Volume per atom and density of crystals of space group P4/mmm that contain rhenium

Calculations with PBEsol in VASP 6.6.1 give the volume per atom and density shown here. The set holds 10 crystals of space group P4/mmm that contain rhenium. The calculations do not give the mean atomic mass. It follows directly from the formula.

```json
[
  {"crystal": "GaIrRe6", "volume per atom (Å³)": 14.458, "density (g/cm³)": 19.8, "mean atomic mass (u)": 172},
  {"crystal": "CdRe6GeC2", "volume per atom (Å³)": 13.590, "density (g/cm³)": 16.2, "mean atomic mass (u)": 133},
  {"crystal": "Re6GeSnC2", "volume per atom (Å³)": 13.683, "density (g/cm³)": 16.2, "mean atomic mass (u)": 133},
  {"crystal": "InRe6GeC2", "volume per atom (Å³)": 13.662, "density (g/cm³)": 16.2, "mean atomic mass (u)": 133},
  {"crystal": "ZnAlRe2", "volume per atom (Å³)": 14.254, "density (g/cm³)": 13.5, "mean atomic mass (u)": 116},
  {"crystal": "LaZn2Re", "volume per atom (Å³)": 18.209, "density (g/cm³)": 10.4, "mean atomic mass (u)": 114},
  {"crystal": "ReW2O9", "volume per atom (Å³)": 13.660, "density (g/cm³)": 7.1, "mean atomic mass (u)": 58},
  {"crystal": "Re3MoO12", "volume per atom (Å³)": 13.412, "density (g/cm³)": 6.5, "mean atomic mass (u)": 53},
  {"crystal": "Re2MoO9", "volume per atom (Å³)": 13.435, "density (g/cm³)": 6.3, "mean atomic mass (u)": 51},
  {"crystal": "CrRe2O9", "volume per atom (Å³)": 12.835, "density (g/cm³)": 6.1, "mean atomic mass (u)": 47}
]
```

Crystals with a higher density mostly have a larger volume per atom as well. The trend is not strict. Take CdRe6GeC2 and LaZn2Re. CdRe6GeC2 has the higher density, 16.2 g/cm³ against 10.4 g/cm³. But its volume per atom is smaller, 13.590 Å³ against 18.209 Å³. Here is the rule. Mean atomic mass over volume per atom gives the density. In u and Å³, the result times 1.6605 is in g/cm³. Compare the two ends. LaZn2Re shows the largest volume per atom, 18.209 Å³. CrRe2O9 shows the smallest volume per atom, 12.835 Å³. Of the crystals listed, 4 contain oxygen. On average their volume per atom is 13.335 Å³, against 14.643 Å³ for the rest.